Listed here are 11 crystals of space group P-6m2 that contain oxygen together with their band gap and maximum zone-centre phonon frequency without LO shift. The values were computed with PBEsol in the unnamed plane-wave code.

<table>
<tr><th>crystal</th><th>band gap (eV)</th><th>max. phonon at Γ, no LO shift (cm⁻¹)</th></tr>
<tr><td>KSrCO3F</td><td>4.184</td><td>1429.1</td></tr>
<tr><td>La2ScAlO6</td><td>3.226</td><td>856.6</td></tr>
<tr><td>Y2ScAlO6</td><td>3.134</td><td>823.1</td></tr>
<tr><td>Lu2ScAlO6</td><td>2.876</td><td>805.3</td></tr>
<tr><td>LuSc2AlO6</td><td>3.460</td><td>790.5</td></tr>
<tr><td>ScAlBi2O6</td><td>1.150</td><td>789.3</td></tr>
<tr><td>Sc2AlInO6</td><td>2.484</td><td>773.2</td></tr>
<tr><td>TaVCO</td><td>0.000</td><td>691.8</td></tr>
<tr><td>LaScO3</td><td>1.474</td><td>648.0</td></tr>
<tr><td>In2AgAuO4</td><td>0.000</td><td>643.3</td></tr>
<tr><td>LaScIn2O6</td><td>1.085</td><td>598.4</td></tr>
</table>

Of all entries, KSrCO3F has the highest maximum zone-centre phonon frequency without LO shift (1429.1 cm⁻¹) and LaScIn2O6 the lowest (598.4 cm⁻¹). As a tendency, the crystals whose band gap is larger also show a higher maximum zone-centre phonon frequency without LO shift. LuSc2AlO6 and Y2ScAlO6 do not follow the tendency. The band gap is 3.460 eV for LuSc2AlO6 and 3.134 eV for Y2ScAlO6, so larger for LuSc2AlO6, while the maximum zone-centre phonon frequency without LO shift of LuSc2AlO6 (790.5 cm⁻¹) is lower than that of Y2ScAlO6 (823.1 cm⁻¹).

It is known that PBEsol usually underestimates band gaps relative to measurement. It should be recorded that calculations of this type do not settle whether the crystals can be made, and some have not been made.